This table holds calculated shear modulus, heat capacity at 300 K, Debye temperature and entropy at 298 K for 10 crystals of space group Pm-3m. The method is PBEsol, and the program is VASP.

| crystal | shear modulus (GPa) | isobaric heat capacity at 300 K (J/(K·mol of atoms)) | elastic Debye temperature (K) | entropy at 298 K (J/(K·mol of atoms)) |
|---|---|---|---|---|
| RbK3I4 | 6 | 26.21 | 124.5 | 55.1 |
| Na4I3Br | 10 | 26.38 | 171.6 | 48.4 |
| Ba3SrTe4 | 19 | 25.07 | 182.4 | 49.3 |
| SrPb3Se4 | 27 | 25.55 | 207.6 | 48.8 |
| Ba3PbO | 27 | 24.77 | 208.4 | 49.3 |
| Sn3PbTe4 | 30 | 25.57 | 215.5 | 51.5 |
| Ca3PbTe4 | 24 | 24.93 | 218.8 | 44.5 |
| CaPb3Se4 | 30 | 25.18 | 219.9 | 46.9 |
| Ca4TeS3 | 36 | 24.05 | 376.3 | 32.6 |
| Li8TeS3 | 28 | 21.96 | 448.4 | 22.7 |

By and large, the crystals with the higher heat capacity at 300 K are those with the lower Debye temperature. Against this tendency, the heat capacity at 300 K of Sn3PbTe4 exceeds that of Ba3SrTe4 (25.57 J/(K·mol of atoms) against 25.07 J/(K·mol of atoms)), while its Debye temperature is higher: 215.5 K against 182.4 K. Of all entries, Na4I3Br has the highest heat capacity at 300 K (26.38 J/(K·mol of atoms)) and Li8TeS3 the lowest (21.96 J/(K·mol of atoms)).